Calculations with WC in SIESTA have given us the effective hole mass and effective electron mass of 20 crystals of space group R3m, which are set out in the table below. Before these calculations, the crystal structures had been relaxed with PBEsol. We list the mean atomic mass only for reference, since it follows from the chemical formula and not from the calculations.

```
crystal      hole mass (mₑ)  electron mass (mₑ)  mean atomic mass (u)
AlB4N5                0.982                0.51                    14
ScB4N5                0.757                2.80                    16
Si4GeC5               0.519                0.30                    25
AlGaO3                0.771                0.32                    29
MgAlInO4              2.529                0.30                    33
Al4AsP3               0.382                0.32                    34
HfSi4C5               0.725                0.95                    35
AlInO3                4.243                0.27                    38
YAl2InN4              0.638                0.46                    39
ZnBe3Se2S2            0.432                0.36                    39
YSc3InN5              0.401                0.36                    41
Al4GaAs2P3            0.263                0.33                    42
ZnS                   0.398                0.17                    49
Y2ScInN4              0.423                0.35                    49
AlGa4AsP4             0.216                0.38                    50
AlBiO3                2.164                1.32                    57
Ga5As4P               0.103                0.05                    68
GaIn4P5               0.144                0.07                    68
Zn4CdSe5              0.308                0.09                    77
MgCd4Te2Se3           0.205                0.07                    97
```

- The table suggests that a larger effective hole mass goes, more often than not, with a lower mean atomic mass.
- This tendency does not hold everywhere. AlBiO3 has a larger effective hole mass than Al4AsP3 (2.164 mₑ against 0.382 mₑ), yet its mean atomic mass of 57 u is higher than the 34 u of Al4AsP3.
- Of all the entries, AlInO3 shows the largest effective hole mass, namely 4.243 mₑ, and Ga5As4P the smallest, namely 0.103 mₑ.

Whether each of these crystals can be prepared is not something the calculations can answer, and a number of them exist only on paper.